Calculated c-axis phonon-limited hole mobility at 300 K and formation energy of crystals of three elements

The table below lists the c-axis phonon-limited hole mobility at 300 K and formation energy of 15 crystals of three elements, as calculated with PBEsol in Quantum ESPRESSO 7.5. For the mobility, the bands were fitted to HSE06 in VASP, and the electron–phonon couplings come from a GGA in Quantum ESPRESSO.

| crystal | c-axis phonon-limited hole mobility at 300 K (cm²/(V s)) | formation energy (eV/atom) |
|---|---|---|
| AlInP2 (P-4m2) | 180.18 | −0.384 |
| MgAl2C2 (P-3m1) | 123.87 | −0.092 |
| InAlN2 (R-3m) | 118.01 | −0.490 |
| AlIn2N3 (P-3m1) | 108.61 | −0.256 |
| MgZnTe2 (P-4m2) | 59.93 | −0.586 |
| ScInN2 (P-4m2) | 50.35 | −0.876 |
| Cd2SeS (P-4m2) | 35.62 | −0.586 |
| Zn2SeS (P3m1) | 27.30 | −0.729 |
| Li2ZrN2 (P-3m1) | 26.22 | −1.263 |
| BeHgS2 (R3m) | 19.02 | −0.504 |
| YScN2 (R3m) | 15.30 | −1.614 |
| AlGa2N3 (P3m1) | 15.09 | −0.899 |
| ScGaN2 (R3m) | 11.54 | −1.092 |
| MgCdS2 (P3m1) | 7.04 | −1.025 |
| Al2InN3 (P3m1) | 0.62 | −0.899 |

If the crystals are compared pairwise, the one with the higher c-axis phonon-limited hole mobility at 300 K mostly also has the higher formation energy. The trend does not hold for ScInN2 and BeHgS2: although ScInN2 has the higher c-axis phonon-limited hole mobility at 300 K of the two (50.35 cm²/(V s) against 19.02 cm²/(V s)), its formation energy of −0.876 eV/atom is lower than the −0.504 eV/atom of BeHgS2.

A further exception is given by YScN2 and Al2InN3: YScN2 has the higher c-axis phonon-limited hole mobility at 300 K (15.30 cm²/(V s) against 0.62 cm²/(V s)), yet its formation energy of −1.614 eV/atom is lower than the −0.899 eV/atom found for Al2InN3. The c-axis phonon-limited hole mobility at 300 K ranges from 0.62 cm²/(V s) for Al2InN3 to 180.18 cm²/(V s) for AlInP2.